### Computed outward shift of the neighbours, maximum shift of a host atom and defect formation energy for point defects in crystals that contain aluminium

This brief records the outward shift of the neighbours, maximum shift of a host atom and defect formation energy calculated for 8 point defects in crystals that contain aluminium. All values came from PBEsol calculations run in VASP.

```
crystal,crystal structure,defect,mean outward shift of neighbours (Å),max. shift of a host atom (Å),defect formation energy (eV)
ZrAl3,I4/mmm,"Al vacancy (site 3 of 3), cell of 31 atoms",-0.016,0.1,1.25
Al5GaSb2As4,Cm,"As-on-Al antisite (site 3 of 5), cell of 24 atoms",0.115,0.1,2.00
Al2CdS4,I-4,"S vacancy, cell of 34 atoms",-0.368,0.8,3.21
Al5GaAs6,Pmm2,"As-on-Al antisite (site 3 of 3), cell of 24 atoms",0.128,0.1,2.19
Al3Cu3AgPt5,P2/m,"Cu vacancy (next to 4 Al and 8 Pt), cell of 23 atoms",-0.031,0.1,1.20
AlInHgTe4,I-4,"Al-on-In antisite, cell of 35 atoms",-0.161,0.2,-0.24
TaNbAl6,C2/m,"Nb-on-Al antisite (next to 8 Al, 3 Nb and 1 Ta), cell of 24 atoms",-0.004,0.1,1.82
MgAlMo4,C2/m,"Mo-on-Mg antisite, cell of 36 atoms",-0.044,0.1,-0.69
```

Crystals with a larger maximum shift of a host atom mostly had a smaller outward shift of the neighbours. The outward shift of the neighbours was largest for the As-on-Al antisite in Al5GaAs6, with 0.128 Å, and smallest for the S vacancy in Al2CdS4, with -0.368 Å.